The net spin moment per atom and density of states near the Fermi level of 17 films with (110) faces were calculated with r2SCAN. The program was VASP 6.6.1. The results are in the table. The atomic positions and cells had already been relaxed with PBEsol.

| crystal | crystal structure | film | net moment per atom (μB) | DOS within 0.2 eV of the Fermi level (states/eV per atom) |
|---|---|---|---|---|
| CoNiSi2(110) | Pmm2 | 4.3 Å | 0.2 | 0.485 |
| FeRh(110) | CsCl type | 10.5 Å | 2.2 | 0.570 |
| Mn2CoPd(110) | P4/mmm | 4.1 Å | 2.5 | 0.603 |
| Al4CoPtRu2(110) | P4/mmm | 4.2 Å | 0.2 | 0.631 |
| MnNiSb(110) | half-Heusler | 4.1 Å | 1.4 | 0.643 |
| Mn2Fe5Co3(110) | – | 10 Å, Mn at the surface | 2.7 | 0.650 |
| Fe3Ni5Ru2(110) | – | 9 Å, Ru at the surface | 1.6 | 0.667 |
| FeCo2Pt(110) | – | 8 Å, Pt at the surface | 1.8 | 0.688 |
| GaFe3(110) | Fm-3m | 8.0 Å | 1.9 | 0.715 |
| AlFe3(110) | Fm-3m | 8.0 Å | 1.9 | 0.736 |
| FeNi2Pt(110) | Pmmm | 4.2 Å | 1.3 | 0.757 |
| Fe4Ni(110) | I4/m | 13.3 Å | 2.4 | 0.763 |
| CoNi(110) | P4/mmm | 8.6 Å | 1.3 | 0.823 |
| AlCoNiRu(110) | F-43m | 4.1 Å | 0.8 | 0.861 |
| CoNiPt(110) | I4mm | 9.3 Å | 1.0 | 0.924 |
| MnCo(110) | CsCl type | 4.0 Å | 2.7 | 0.985 |
| TiTa2(110) | – | 14 Å, Ti at the surface | 0.5 | 1.194 |

Is the net spin moment per atom related to the density of states near the Fermi level here? The table shows no clear link. The density of states near the Fermi level of MnNiSb(110) is 0.643 states/eV per atom, close to the 0.650 states/eV per atom of Mn2Fe5Co3(110). The net spin moment per atom, however, is 1.4 μB for MnNiSb(110) and 2.7 μB for Mn2Fe5Co3(110). On average, the net spin moment per atom is 2.3 μB for the crystals that contain manganese, of which there are 4. It is 1.3 μB for the rest.